Calculated band gaps for crystals that contain magnesium

Here we look at 6 crystals that contain magnesium. The table shows their band gaps. We calculated these values with r2SCAN-L, using VASP. Before these calculations, the structures were relaxed. The method used for that step was r2SCAN. One column is different from the others. The mean atomic mass comes from the formula, not from the calculations.

```
crystal	structure	mean atomic mass (u)	band gap (eV)
MgGaInO4	R3m	39.0	2.41
Mg4PbSe2S3	I4mm	55.9	1.25
MgAg2GeSe4	I-4	78.6	0.85
Mg2Ge2Sb3P	C2	73.8	0.77
Mg2Ag4GeSnSe8	C2	81.4	0.72
MgAg2SnSe4	I-4	84.3	0.63
```

There is a tendency in the table. Crystals with a larger band gap generally show a lower mean atomic mass. It holds for most crystals, but not necessarily for all. Take MgAg2GeSe4 and Mg2Ge2Sb3P as a counterexample. Their band gap values are 0.85 eV and 0.77 eV. Their mean atomic mass values are 78.6 u and 73.8 u. So MgAg2GeSe4 has the larger band gap, but its mean atomic mass is higher.